## Computed minimum direct gaps for crystals that contain scandium

For 11 crystals that contain scandium, the following table gives the minimum direct gaps as calculated with PBEsol in GPAW 26.7.0. Before these calculations, all structures were relaxed with PBE. Unlike the other columns, the mean atomic mass needs no calculation: it comes straight from the formula.

```
crystal    structure  mean atomic mass (u)  minimum direct gap (eV)
Sc4InN5         C2/m                 36.47                      1.3
Sc2ZrGeO7     Cmc2_1                 33.25                      1.8
Sc2InN3         C2/m                 41.13                      1.1
LaLu2ScO6       P3m1                 62.98                      3.7
Sc2TiGeO7     Cmc2_1                 29.31                      3.2
ScAlInN3          Cm                 38.13                      1.8
Sc2SeO2       I4/mmm                 40.18                      2.0
ScAlN2          C2/m                 24.99                      1.2
ScNbGe2O6       Amm2                 37.91                      2.9
ScAgSe2     I4_1/amd                 77.69                      1.0
Sc2HfGeO7     Cmc2_1                 41.18                      1.8
```

No crystal here goes above the minimum direct gap of LaLu2ScO6, which is 3.7 eV, or below that of ScAgSe2, which is 1.0 eV. In this table, the minimum direct gap and the mean atomic mass show no clear relation to each other. Taking the 6 crystals that contain oxygen on their own, their minimum direct gap averages 2.6 eV. For the remaining crystals the mean is 1.3 eV.